The table below lists the lattice parameter c and mean nearest-neighbour distance of 14 crystals of space group Pnnm, calculated with SevenNet-l3i5 in SevenNet.

```
crystal	c (Å)	mean nearest-neighbour distance (Å)
CuAuSn2	4.331	2.729
La4Se3N2	4.128	2.623
CuPtGe2	4.019	2.567
AuPtGe2	3.922	2.617
NiSb2	3.899	2.562
CuSe2	3.837	2.434
La4N2O3	3.673	2.408
RhS2	3.668	2.290
OsS2	3.571	2.339
FeS2	3.392	2.226
MnS2	3.268	2.266
PtO2	3.200	2.036
FeSb2	3.185	2.566
FeB4	3.081	1.754
```

Crystals with a larger lattice parameter c tend to have a larger mean nearest-neighbour distance as well, though the trend is not strict. Compare RhS2 with FeSb2. The former has the larger lattice parameter c, 3.668 Å against 3.185 Å, but its mean nearest-neighbour distance is smaller, 2.290 Å against 2.566 Å.